The lattice parameter a and Poisson's ratio of 16 crystals of space group Pm that contain phosphorus are listed below. They were computed with tblite, using GFN1-xTB.

```
crystal        a (Å)  Poisson's ratio
Al3GaP4        6.468            0.258
Ga10SbAsP8     6.995            0.273
Al2Ga4As3P3    6.916            0.277
AlGa5As5P      6.999            0.283
Al2Ga2SbP3     5.696            0.288
Ga8Sb2As3P3    7.125            0.292
Al4GaInB2P8    7.580            0.295
AlGa2InAsP3    6.949            0.299
Al2Ga2SbAsP2   6.997            0.299
AlGa3In2P6     6.981            0.300
Al3BAs2P2      5.347            0.301
Al4As3P        6.463            0.305
Al4AsP2N       6.511            0.308
Al5Ga2InAs6P2  5.616            0.309
AlGaIn6P8      7.145            0.323
ScAl4Ga2InP8   6.536            0.329
```

- Of all crystals in the table, ScAl4Ga2InP8 has the highest Poisson's ratio, at 0.329. The lowest Poisson's ratio belongs to Al3GaP4, at 0.258.
- In this table, the lattice parameter a and the Poisson's ratio show no clear relation.
- Al3GaP4 and ScAl4Ga2InP8 have nearly the same lattice parameter a, 6.468 Å and 6.536 Å. Their Poisson's ratio differs clearly, 0.258 against 0.329.
- The 6 crystals that contain indium have a mean Poisson's ratio of 0.309. For the others, the mean is 0.288.